Minimum direct gap and mean nearest-neighbour distance, crystals of four elements

9 crystals of four elements with their minimum direct gap and mean nearest-neighbour distance, calculated with r2SCAN in VASP. The mean atomic mass is not a calculated result. It follows from the formula.

```
crystal      structure  mean atomic mass (u)  minimum direct gap (eV)  mean nearest-neighbour distance (Å)
GaIn3Te2Se2       F222                 103.4                     0.28                                 2.89
Ge4SnTe4Se         R3m                  99.9                     0.79                                 2.82
MgZnPbSe3         P3m1                  89.0                     1.67                                 2.59
CaCu2GeSe4       I-42m                  69.5                     1.04                                 2.46
BeIn2P2S         P-6m2                  55.4                     0.79                                 2.34
KLaZr2O6         I-42m                  45.6                     4.22                                 2.20
Sc2TaNbO8           C2                  41.0                     4.10                                 1.94
ZrZnAl2N4           Pm                  33.3                     2.96                                 1.92
RbKCa2F6         Fm-3m                  31.9                     7.23                                 2.41
```

RbKCa2F6 tops the table in minimum direct gap with 7.23 eV, and GaIn3Te2Se2 comes last with 0.28 eV. Crystals with a higher mean atomic mass mostly have a smaller minimum direct gap. An exception is MgZnPbSe3: its mean atomic mass is higher than that of BeIn2P2S (89.0 u against 55.4 u), yet its minimum direct gap is larger (1.67 eV against 0.79 eV). Mean minimum direct gap: 0.95 eV for the 4 crystals that contain selenium, 3.86 eV for the rest.

Whether each of these crystals can be made is not shown by such calculations, and some are known only on paper.